Computed values for crystals that contain scandium: formation energy, volume per atom and density

For 9 crystals that contain scandium we have calculated the formation energy, volume per atom and density with MACE-MPA-0, using MACE, and the results are collected in the following table. Unlike the other columns, the mean atomic mass is not calculated but follows from the formula alone.

```
crystal            mean atomic mass (u)  formation energy (eV/atom)  volume per atom (Å³)  density (g/cm³)
Sc2Ti2O7 (Fd-3m)                   27.1                     -3.3418                 10.90            4.122
Sc2CO (R-3m)                       29.5                     -1.9889                 12.11            4.041
KSc2TaO6 (P4mm)                    40.6                     -3.0114                 13.31            5.063
LuSc2TiO6 (R32)                    40.9                     -3.3425                 12.02            5.646
LaScO3 (R-3c)                      46.4                     -3.6639                 13.49            5.709
LaScO3 (P6_3/mmc)                  46.4                     -3.6392                 15.24            5.051
La2ScTiO6 (Fm-3m)                  46.7                     -3.4358                 12.81            6.051
YSc3In4N8 (P3m1)                   49.7                     -0.7995                 15.65            5.272
La3ScO6 (Cm)                       55.8                     -3.5773                 16.84            5.499
```

The volume per atom spans a range from 10.90 Å³ for Sc2Ti2O7 up to 16.84 Å³ for La3ScO6. As a broad tendency, the crystals with the higher mean atomic mass are also those with the larger volume per atom, but the tendency admits exceptions. One departure from the rule is found in La2ScTiO6, whose mean atomic mass of 46.7 u is higher than the 46.4 u of LaScO3 (R-3c), while its volume per atom of 12.81 Å³ is smaller than the 13.49 Å³ of LaScO3 (R-3c). Averaged over the 3 crystals that contain titanium, the volume per atom comes to 11.91 Å³, compared with 14.44 Å³ for the rest.